This table holds change in volume per atom and substitution energy for 8 point defects in crystals that contain aluminium, each obtained from PET-OMat-S calculations run in UPET 0.3.1.

```
crystal    crystal structure                      defect  change in volume (%)  substitution energy (eV)
SrAlGaTe4               I222  Cs-doped, cell of 28 atoms                  4.94                      1.73
Al3Sb2P                 Imm2  Hg-doped, cell of 30 atoms                  1.35                      1.10
KAlF4                  I-4m2  Sr-doped, cell of 48 atoms                  0.82                     -1.23
AlIn2As2P               P3m1  Sn-doped, cell of 24 atoms                  0.56                      0.64
Al3Pt2                 P-3m1  Pd-doped, cell of 30 atoms                  0.00                      0.54
Al6CoRh                P-6m2  Zn-doped, cell of 32 atoms                 -0.14                      0.29
Mn3Al10             P6_3/mmc  Co-doped, cell of 26 atoms                 -0.60                     -0.40
Li9Al4                  C2/m  Fe-doped, cell of 26 atoms                 -1.07                      1.82
```

No clear relation between substitution energy and change in volume per atom appears in this table. These are neutral defects, and their energies use the pure elements as the source and sink of atoms.